Calculations with PBE, carried out in SIESTA, yielded the maximum atomic spin moment and density of states near the Fermi level of the 9 point defects in crystals that contain platinum shown in the table.

| crystal | crystal structure | defect | max. spin moment of an atom (μB) | DOS within 0.4 eV of the Fermi level (states/eV per atom) |
|---|---|---|---|---|
| Fe3Co2Pt | P2/m | 25% Ni | 2.9 | 0.81 |
| Fe6NiPt | P4/mmm | Fe vacancy (next to 10 Fe and 4 Pt), cell of 31 atoms | 2.9 | 0.90 |
| FeCo3Ni3Pt | P4mm | 16.7% Cu, −1.5% biaxial strain in the (001) plane | 2.7 | 1.06 |
| PtRu11 | Pmm2 | 4.55% Fe | 2.4 | 0.95 |
| ZnPtSn2 | P-3m1 | Fe-doped, cell of 36 atoms | 2.2 | 0.46 |
| Co2PdPt | Cmmm | Pd vacancy, cell of 31 atoms | 2.0 | 1.29 |
| Co3Cu3Pt2 | P-4m2 | 25% Ir | 1.9 | 1.02 |
| Ni7Pt | C2/m | 14.3% Pd | 0.8 | 1.49 |
| Ni3Pt | Cu3Au type | 25% Ag | 0.7 | 1.47 |

As a rule, crystals whose density of states near the Fermi level is higher have a smaller maximum atomic spin moment. An exception is formed by the Fe vacancy in Fe6NiPt and Fe-doped ZnPtSn2: the Fe vacancy in Fe6NiPt has the higher density of states near the Fermi level (0.90 states/eV per atom against 0.46 states/eV per atom), yet its maximum atomic spin moment is larger (2.9 μB against 2.2 μB).